This data set lists the band gap and density of 9 crystals that contain selenium, all calculated with PBEsol in VASP.

<table>
<tr><th>crystal</th><th>structure</th><th>band gap (eV)</th><th>density (g/cm³)</th></tr>
<tr><td>Pb4TeSe2S</td><td>P4/mmm</td><td>0.00</td><td>8.181</td></tr>
<tr><td>GeBi2Te2Se2</td><td>R3m</td><td>0.00</td><td>7.731</td></tr>
<tr><td>InSb3Se2O4</td><td>Amm2</td><td>0.00</td><td>7.037</td></tr>
<tr><td>Zn3HgSe4</td><td>Pm</td><td>0.41</td><td>6.184</td></tr>
<tr><td>La3Se4Br</td><td>C2/m</td><td>0.55</td><td>5.518</td></tr>
<tr><td>TiZnCdSe4</td><td>I-4</td><td>0.76</td><td>5.107</td></tr>
<tr><td>CsRbSe3</td><td>Cmc2_1</td><td>0.58</td><td>4.407</td></tr>
<tr><td>Li6Sb2SeS5</td><td>P1</td><td>1.94</td><td>3.117</td></tr>
<tr><td>Na4Mg2SeS3</td><td>P1</td><td>2.51</td><td>2.072</td></tr>
</table>

The density is highest for Pb4TeSe2S, with 8.181 g/cm³, and lowest for Na4Mg2SeS3, with 2.072 g/cm³. Looking at the density and the band gap side by side, one tends to fall as the other rises: a higher density mostly comes with a smaller band gap. An example that runs the other way is TiZnCdSe4, whose density of 5.107 g/cm³ is higher than the 4.407 g/cm³ of CsRbSe3, while its band gap, 0.76 eV, is larger than the 0.58 eV found for CsRbSe3.